Here are the shear modulus, longitudinal speed of sound, volume per atom and density I got for 9 crystals that contain sulfur. All values were calculated in UPET with PET-OMAD-S.

| crystal | shear modulus (GPa) | longitudinal speed of sound (km/s) | volume per atom (Å³) | density (g/cm³) |
|---|---|---|---|---|
| Y3PbS4 (Pm-3m) | 29.20 | 4.64 | 21.7 | 5.76 |
| Cd4Se3S (P-4m2) | 14.98 | 3.66 | 27.3 | 5.47 |
| Cd2TeS (P-4m2) | 14.48 | 3.51 | 29.2 | 5.47 |
| Zn5CdTe3S3 (P3m1) | 23.26 | 4.06 | 24.3 | 5.22 |
| GaInS3 (R3c) | 25.77 | 4.93 | 19.9 | 4.68 |
| WS3 (ReO3 type) | 39.10 | 5.70 | 25.0 | 4.65 |
| Mg2Zn2Te3S (Pm) | 17.16 | 3.88 | 27.9 | 4.42 |
| ZnCuAgSiS4 (I-4) | 28.02 | 5.21 | 18.8 | 4.33 |
| Al2CuAgS4 (I-42m) | 25.95 | 5.49 | 19.3 | 3.81 |

There was a general tendency for a higher shear modulus to go with a higher longitudinal speed of sound. Y3PbS4 and Al2CuAgS4 did not fit this. The shear modulus of Y3PbS4 was higher (29.20 GPa against 25.95 GPa), but its longitudinal speed of sound was lower, 4.64 km/s against 5.49 km/s.

Taking only the 3 crystals that contain cadmium, I got a mean longitudinal speed of sound of 3.74 km/s. The others gave a mean of 4.97 km/s. In terms of longitudinal speed of sound, WS3 was at the top with 5.70 km/s and Cd2TeS at the bottom with 3.51 km/s.